For each of 11 crystals that contain nitrogen, the mean nearest-neighbour distance and density given in the table were obtained from PBEsol calculations carried out with VASP.

| crystal | structure | mean nearest-neighbour distance (Å) | density (g/cm³) |
|---|---|---|---|
| Zr2Hf3N5 | R-3m | 2.2406 | 11.4 |
| Sc4InN5 | I4/m | 2.1921 | 5.3 |
| Y2Ga5N7 | R-3m | 2.1875 | 6.9 |
| Zr2HfTiNb2N6 | Amm2 | 2.1778 | 8.6 |
| TiNb2N3 | Immm | 2.1301 | 7.5 |
| ZrV2N3 | P-3m1 | 2.0946 | 6.8 |
| TiVN2 | P4/mmm | 2.0697 | 5.9 |
| ScAl2In3N6 | Cm | 1.9844 | 5.4 |
| Mg3Zn3Ga4N8 | C2 | 1.9778 | 5.2 |
| AlN | P6_3/mmc | 1.9062 | 3.5 |
| Mg2Be4PN3 | Cm | 1.8643 | 2.8 |

In the majority of cases, the crystals of higher density are also those of larger mean nearest-neighbour distance. One departure from the trend concerns TiNb2N3 and Sc4InN5. With 7.5 g/cm³ against 5.3 g/cm³, TiNb2N3 has the higher density, but its mean nearest-neighbour distance (2.1301 Å) is smaller than that of Sc4InN5 (2.1921 Å). Of all entries, Zr2Hf3N5 has the highest density and Mg2Be4PN3 the lowest density, at 11.4 g/cm³ and 2.8 g/cm³ respectively.